Calculations with rev-vdW-DF2 in VASP have given us the lattice parameter c, volume per atom and density of 6 crystals of the NiAs type that contain tellurium, which are set out in the table below.

| crystal | c (Å) | volume per atom (Å³) | density (g/cm³) |
|---|---|---|---|
| SnTe | 7.89 | 32.78 | 6.239 |
| GeTe | 7.32 | 27.47 | 6.052 |
| GaTe | 7.14 | 25.82 | 6.344 |
| ScTe | 6.95 | 25.23 | 5.678 |
| CuTe | 5.32 | 20.55 | 7.722 |
| FeTe | 5.03 | 18.04 | 8.442 |

Among these crystals, SnTe has the largest lattice parameter c, at 7.89 Å, while FeTe has the smallest, at 5.03 Å. In this table the order by volume per atom and the order by lattice parameter c agree completely.